For 7 crystals of space group Fdd2, the table reports effective electron mass and band gap as obtained from calculations with PBEsol. These calculations were carried out in VASP.

\begin{tabular}{lrr}
\hline
crystal & electron mass (mₑ) & band gap (eV) \\
\hline
Mn3O4 & 1.531 & 0.7 \\
P2S5 & 0.634 & 1.5 \\
V2Te2O9 & 8.597 & 2.1 \\
LiAgH4N2 & 0.748 & 2.7 \\
Ta2Te2O9 & 0.914 & 2.7 \\
Nb2Te2O9 & 1.138 & 2.8 \\
BaTeF6 & 3.419 & 5.1 \\
\hline
\end{tabular}

At 8.597 mₑ, the effective electron mass of V2Te2O9 is the largest in the set. At 0.634 mₑ, that of P2S5 is the smallest. No systematic trend links the band gap to the effective electron mass in this set. The 4 crystals that contain tellurium have a mean effective electron mass of 3.517 mₑ. The remaining crystals average 0.971 mₑ.